Computed mean nearest-neighbour distance and effective hole mass of crystals that contain gallium

The values of mean nearest-neighbour distance and effective hole mass in the table come from r2SCAN+rVV10 calculations in the unnamed code on 17 crystals that contain gallium. Calculations of this kind do not show whether all of these crystals can be made, and some of them exist only on paper.

```
crystal             mean nearest-neighbour distance (Å)  hole mass (mₑ)
AlGa3In2N6 (P3m1)                                1.9552            0.55
Sc6GaN7 (C2/m)                                   2.2114            0.42
ScAl3Ga4O12 (P1)                                 1.8284            3.72
Ga2TeSe (P6_3mc)                                 2.4969            0.27
ScAlGa2O6 (P1)                                   1.8482            3.99
Ga8Te2Se3S3 (P3m1)                               2.4412            0.27
LaScGa2O6 (I-42m)                                2.0205            1.05
AlGaSbAs (R3m)                                   2.5029            0.15
Ga2GeSb2S7 (P3m1)                                2.5539            0.63
Sc3AlGa4O12 (P1)                                 1.8697            4.21
GaB2SbAs2 (P3m1)                                 2.1448            0.18
VGa3O7 (R3m)                                     1.7911            1.98
Ga3InTeSe3 (P3m1)                                2.5267            0.24
Ga3AlN4 (P3m1)                                   1.9197            0.57
AlGaAg2S4 (Ama2)                                 2.2986            0.60
LaGa2BiO6 (I-42m)                                2.0618            1.42
HfGaN2F (P-6m2)                                  1.9627            0.33
```

Ga2GeSb2S7 shows the largest mean nearest-neighbour distance in the table (2.5539 Å), while VGa3O7 shows the smallest (1.7911 Å). Crystals with a larger effective hole mass mostly have a smaller mean nearest-neighbour distance. An exception is Ga2GeSb2S7, whose effective hole mass of 0.63 mₑ is larger than that of GaB2SbAs2 (0.18 mₑ), while its mean nearest-neighbour distance, 2.5539 Å, is larger than that of GaB2SbAs2, 2.1448 Å.